The table lists the ionisation energy, electron affinity and band gap of 10 single layers. I calculated all values with LDA in ABINIT. I took the structures from an earlier relaxation with PBE+D3(BJ).

| crystal | ionisation energy (eV) | electron affinity (eV) | band gap (eV) |
|---|---|---|---|
| WSe2 | 5.360 | 3.7 | 1.615 |
| GeS2 | 5.749 | 4.5 | 1.247 |
| WS2 | 5.934 | 4.0 | 1.903 |
| WMoS4 | 6.049 | 4.3 | 1.783 |
| InSe | 6.226 | 4.8 | 1.463 |
| GaS | 6.443 | 4.1 | 2.316 |
| WO2 | 6.776 | 5.4 | 1.411 |
| SnS2 | 6.921 | 5.5 | 1.382 |
| BiSbBr6 | 7.021 | 4.6 | 2.461 |
| PtO2 | 7.313 | 5.7 | 1.603 |

Of the crystals in the table, PtO2 has the highest ionisation energy, at 7.313 eV, and WSe2 has the lowest ionisation energy, at 5.360 eV. Crystals with a larger electron affinity mostly have a higher ionisation energy as well. GeS2 does not follow this: its electron affinity is larger than that of GaS (4.5 eV against 4.1 eV), yet its ionisation energy is lower (5.749 eV against 6.443 eV). Comparing WO2 with BiSbBr6 gives another exception, since for WO2 a larger electron affinity (5.4 eV against 4.6 eV) comes together with an ionisation energy that is lower (6.776 eV against 7.021 eV).